**Substitution energy, maximum gap near the Fermi level and distance to the site's neighbours of point defects in crystals that contain lanthanum**

For 14 point defects in crystals that contain lanthanum, the table gives the substitution energy, maximum gap near the Fermi level and distance to the site's neighbours as calculated in the unnamed code at the PBEsol level.

```
crystal    crystal structure                      defect  substitution energy (eV)  max. gap near the Fermi level (eV)  mean distance to neighbours (Å)
La2MgMnO6                R-3  Ca-doped, cell of 40 atoms                     0.452                               1.680                           2.1735
La2O3                   Ia-3  Ba-doped, cell of 40 atoms                     4.155                               3.454                           2.6332
La2Ti2O7              Cmc2_1  Fe-doped, cell of 44 atoms                     6.184                               0.902                           1.9091
La2TiBiO6                 R3  Zr-doped, cell of 40 atoms                    -0.798                               1.562                           2.0286
RbLaS2                  R-3m   Y-doped, cell of 28 atoms                     0.075                               2.466                           2.7724
LaSc2RuO6                 R3   P-doped, cell of 40 atoms                     4.197                               0.898                           2.4625
LaGaO3                  R-3c  Ge-doped, cell of 30 atoms                     2.289                               2.624                           1.9923
Ba2LaSbO6                R-3  Zn-doped, cell of 40 atoms                     7.323                               3.182                           2.1986
LaAlO3                  Imma  Zn-doped, cell of 40 atoms                     6.407                               3.601                           2.0009
LaYCuAuO4              P-6m2  Mn-doped, cell of 48 atoms                     0.213                               0.355                           1.8205
LiLa2FeO6                R-3  Ir-doped, cell of 40 atoms                     1.963                               0.383                           1.9297
Ba2LaTaO6                R-3  Zr-doped, cell of 40 atoms                     1.596                               3.633                           2.0854
LaNbO4                I4_1/a  Ge-doped, cell of 48 atoms                     5.835                               4.025                           1.7909
LaScO3                  Pnma  Bi-doped, cell of 40 atoms                     5.968                               3.785                           2.6259
```

Sorting the rows by distance to the site's neighbours leaves the maximum gap near the Fermi level without any recognisable pattern. Mn-doped LaYCuAuO4 and Ge-doped LaNbO4 share almost the same distance to the site's neighbours (1.8205 Å and 1.7909 Å). The maximum gap near the Fermi level still differs clearly, 0.355 eV for Mn-doped LaYCuAuO4 against 4.025 eV for Ge-doped LaNbO4. Of all entries, Y-doped RbLaS2 has the largest distance to the site's neighbours (2.7724 Å) and Ge-doped LaNbO4 the smallest distance to the site's neighbours (1.7909 Å). All defects here are neutral, and their energies are for atoms exchanged with the pure elements.